**Calculated effective electron mass, effective hole mass and formation energy of crystals of space group P3 that contain oxygen**

This table holds effective electron mass, effective hole mass and formation energy of 6 crystals of space group P3 that contain oxygen, all worked out by calculation in GPAW with PBE.

| crystal | electron mass (mₑ) | hole mass (mₑ) | formation energy (eV/atom) |
|---|---|---|---|
| Si2GeCO8 | 0.838 | 2.012 | -1.9032 |
| Si2SnCO8 | 0.822 | 2.436 | -1.8826 |
| K3SO2 | 0.693 | 3.053 | -1.0352 |
| Si3GeO8 | 0.644 | 1.942 | -2.3896 |
| SiGeSn2O8 | 0.514 | 3.445 | -1.6957 |
| K3S2O | 0.479 | 3.699 | -1.0180 |

On the whole, the formation energy is higher where the effective hole mass is larger. One exception: SiGeSn2O8 has a larger effective hole mass than K3SO2, 3.445 mₑ against 3.053 mₑ, but a lower formation energy, -1.6957 eV/atom against -1.0352 eV/atom. At the top of the range in effective hole mass stands K3S2O, with 3.699 mₑ. At the bottom stands Si3GeO8, with 1.942 mₑ.